This table covers 7 chlorine-doped crystals. It shows substitution energy, change in volume per atom and distance to the site's neighbours. Each value is an r2SCAN result from the unnamed code.

| crystal | crystal structure | defect | substitution energy (eV) | change in volume (%) | mean distance to neighbours (Å) |
|---|---|---|---|---|---|
| Cu4O3 | I4_1/amd | Cl-doped, cell of 28 atoms | 2.6 | 5.889 | 2.158 |
| Ti7WC4 | R3m | Cl-doped, cell of 24 atoms | 2.1 | 2.293 | 2.300 |
| Si | Cmcm | Cl-doped, cell of 60 atoms | 2.0 | 0.326 | 2.910 |
| CdAs2 | I4_122 | Cl-doped, cell of 24 atoms | 0.6 | −1.612 | 3.054 |
| Se | P3_121 | Cl-doped, −2.25% biaxial strain in the (0001) plane, cell of 27 atoms | 0.4 | 1.115 | 2.582 |
| Sn3PbTe4 | Cmmm | Cl-doped, cell of 32 atoms | −0.2 | −0.298 | 3.229 |
| PdTe2 | CdI2 type | Cl-doped, cell of 54 atoms | −0.4 | −0.125 | 2.718 |

Distance to the site's neighbours and change in volume per atom tend to move in opposite directions. Where the distance to the site's neighbours is larger, the change in volume per atom is mostly smaller. Take Cl-doped Si and Cl-doped PdTe2. Cl-doped Si has the larger distance to the site's neighbours, 2.910 Å against 2.718 Å. But its change in volume per atom is larger, 0.326 % against −0.125 %. The largest distance to the site's neighbours belongs to Cl-doped Sn3PbTe4 (3.229 Å). The smallest distance to the site's neighbours belongs to Cl-doped Cu4O3 (2.158 Å).

All defects here are neutral. Energies refer to atoms exchanged with the pure elements.